## Crystals that contain tin and their maximum zone-centre phonon frequency without LO shift, effective electron mass and effective hole mass

For 9 crystals that contain tin we calculated the maximum zone-centre phonon frequency without LO shift, effective electron mass and effective hole mass with optB88-vdW in CP2K, and the table collects those values. The mean atomic mass column is just worked out from the formula of each crystal.

\begin{tabular}{lrrrrr}
\hline
crystal & structure & max. phonon at Γ, no LO shift (cm⁻¹) & electron mass (mₑ) & mean atomic mass (u) & hole mass (mₑ) \\
\hline
SnBiSbTe4 & R3m & 151.03 & 0.13 & 137.12 & 0.1 \\
Hf2SnS6 & C2/m & 324.80 & 0.64 & 74.23 & 0.6 \\
PtSnS4 & C2/m & 325.95 & 0.42 & 73.67 & 0.5 \\
SiSn & zinc blende & 334.27 & 0.02 & 73.40 & 0.1 \\
HfSnS4 & P-3m1 & 341.68 & 0.47 & 70.91 & 0.8 \\
Ge3SnSe2S2 & Pm & 284.40 & 0.38 & 69.83 & 0.6 \\
Si7Ge4Sn3 & Cm & 452.90 & 0.14 & 60.23 & 0.1 \\
SnO2 & rutile & 714.76 & 0.15 & 50.24 & 1.6 \\
CaSnO2 & P4mm & 430.78 & 0.41 & 47.70 & 1.2 \\
\hline
\end{tabular}

Among these crystals, SnO2 has the highest maximum zone-centre phonon frequency without LO shift, 714.76 cm⁻¹, while SnBiSbTe4 has the lowest, 151.03 cm⁻¹. Now compare mean atomic mass with maximum zone-centre phonon frequency without LO shift: crystals with a higher mean atomic mass mostly have a lower maximum zone-centre phonon frequency without LO shift. Against the trend, PtSnS4 has a higher mean atomic mass than Ge3SnSe2S2, 73.67 u against 69.83 u, and a maximum zone-centre phonon frequency without LO shift that is higher, 325.95 cm⁻¹ against 284.40 cm⁻¹.